**Overview of maximum gap near the Fermi level and defect formation energy for hydrogen interstitials**

Here we collect 12 hydrogen interstitials and their maximum gap near the Fermi level and defect formation energy. Every value was calculated with PBE, using SIESTA.

```json
[
  {"crystal": "LiNbO2", "crystal structure": "P6_3/mmc", "defect": "H interstitial, +1% biaxial strain in the (0001) plane, cell of 33 atoms", "max. gap near the Fermi level (eV)": 0.823, "defect formation energy (eV)": 2.3},
  {"crystal": "InHF2", "crystal structure": "P4/mmm", "defect": "H interstitial, cell of 33 atoms", "max. gap near the Fermi level (eV)": 0.743, "defect formation energy (eV)": 2.1},
  {"crystal": "MgZn2O3", "crystal structure": "P2/m", "defect": "H interstitial, cell of 49 atoms", "max. gap near the Fermi level (eV)": 1.331, "defect formation energy (eV)": 2.0},
  {"crystal": "Si5GeC4", "crystal structure": "I-4", "defect": "H interstitial, cell of 41 atoms", "max. gap near the Fermi level (eV)": 0.606, "defect formation energy (eV)": 1.9},
  {"crystal": "Al4As3P", "crystal structure": "Amm2", "defect": "H interstitial, cell of 33 atoms", "max. gap near the Fermi level (eV)": 1.268, "defect formation energy (eV)": 1.8},
  {"crystal": "Ga2CdO4", "crystal structure": "spinel", "defect": "H interstitial, cell of 29 atoms", "max. gap near the Fermi level (eV)": 1.442, "defect formation energy (eV)": 1.4},
  {"crystal": "TaAgO3", "crystal structure": "R-3c", "defect": "H interstitial, cell of 31 atoms", "max. gap near the Fermi level (eV)": 2.009, "defect formation energy (eV)": 0.8},
  {"crystal": "GaInO3", "crystal structure": "R-3", "defect": "H interstitial, cell of 41 atoms", "max. gap near the Fermi level (eV)": 1.332, "defect formation energy (eV)": 0.7},
  {"crystal": "Hf5GeN8", "crystal structure": "I-4", "defect": "H interstitial, cell of 29 atoms", "max. gap near the Fermi level (eV)": 1.715, "defect formation energy (eV)": 0.7},
  {"crystal": "TiSiC2", "crystal structure": "P6_3mc", "defect": "H interstitial, cell of 33 atoms", "max. gap near the Fermi level (eV)": 1.052, "defect formation energy (eV)": 0.7},
  {"crystal": "Cs4PtIrF12", "crystal structure": "P-3m1", "defect": "H interstitial, cell of 37 atoms", "max. gap near the Fermi level (eV)": 0.427, "defect formation energy (eV)": -0.1},
  {"crystal": "TiSn3S8", "crystal structure": "R-3m", "defect": "H interstitial, cell of 25 atoms", "max. gap near the Fermi level (eV)": 0.580, "defect formation energy (eV)": -0.2}
]
```

The largest maximum gap near the Fermi level in the table belongs to the H interstitial in TaAgO3 (2.009 eV), the smallest maximum gap near the Fermi level to the H interstitial in Cs4PtIrF12 (0.427 eV). There is no clear pattern linking the maximum gap near the Fermi level to the defect formation energy in this table. The defects are neutral, and their energies are for atoms exchanged with the pure elements.